For each of 8 films that contain selenium, the table gives mean nearest-neighbour distance, density of states near the Fermi level and work function. The values come from calculations with PBEsol, carried out in VASP 6.6.1.

\begin{tabular}{lrrrrr}
\hline
crystal & crystal structure & film & mean nearest-neighbour distance (Å) & DOS within 0.2 eV of the Fermi level (states/eV per atom) & work function (eV) \\
\hline
TaInSe2(11-20) & P-6m2 & 10.2 Å & 2.63 & 0.4 & 4.2 \\
Ni3Se4(001) & C2/m & 5.3 Å & 2.21 & 0.8 & 5.2 \\
HfSe(11-20) & WC type & 8.7 Å & 2.65 & 0.7 & 3.6 \\
Cd2SeS(11-20) & R-3m & 5.9 Å & 2.69 & 0.4 & 5.0 \\
CoNiSe4(110) & P2/m & 11.6 Å & 2.34 & 0.7 & 4.9 \\
LuSe(110) & – & 10 Å, Lu at the surface & 2.74 & 0.7 & 3.4 \\
PdTeSe(11-20) & P3m1 & 9.8 Å & 2.50 & 0.3 & 4.6 \\
AgSe(110) & zinc blende & 8.3 Å & 2.48 & 0.9 & 5.7 \\
\hline
\end{tabular}

LuSe(110) has the smallest work function in the table, at 3.4 eV. The largest work function, 5.7 eV, is found for AgSe(110). The table shows a tendency for the work function to be smaller in crystals whose mean nearest-neighbour distance is larger.

Against the trend, Cd2SeS(11-20), although its mean nearest-neighbour distance (2.69 Å) is larger than that of TaInSe2(11-20) (2.63 Å), has a work function of 5.0 eV, which is larger than the 4.2 eV of TaInSe2(11-20). For PdTeSe(11-20) and AgSe(110), the mean nearest-neighbour distance is 2.50 Å and 2.48 Å respectively, nearly the same, whereas the work function is 4.6 eV and 5.7 eV.